For 7 point defects in crystals that contain sulfur, the table gives the maximum atomic spin moment and maximum gap near the Fermi level as calculated with HSE06 in the unnamed plane-wave code. Before the calculations, each structure was relaxed with r2SCAN.

\begin{tabular}{lrrrr}
\hline
crystal & crystal structure & defect & max. spin moment of an atom (μB) & max. gap near the Fermi level (eV) \\
\hline
Zn4SeS3 & P-43m & In-doped, cell of 32 atoms & 0.181 & 1.81 \\
RuS2 & Pnnm & Co-doped, cell of 24 atoms & 1.067 & 1.04 \\
MgCd5S6 & P3m1 & Cd vacancy (site 3 of 5), cell of 47 atoms & 0.405 & 1.92 \\
Cu2AgPS4 & Pmn2\_1 & Br-doped, cell of 32 atoms & 0.218 & 1.04 \\
Ga2SeS2 & I4\_1md & Sn-doped, cell of 30 atoms & 0.227 & 1.21 \\
ZnS & wurtzite & Pd-doped, cell of 36 atoms & 1.016 & 1.56 \\
Rb2MnS2 & Ibam & Bi-doped, cell of 30 atoms & 4.315 & 1.28 \\
\hline
\end{tabular}

Across the table, the maximum atomic spin moment gives no clear indication of the maximum gap near the Fermi level.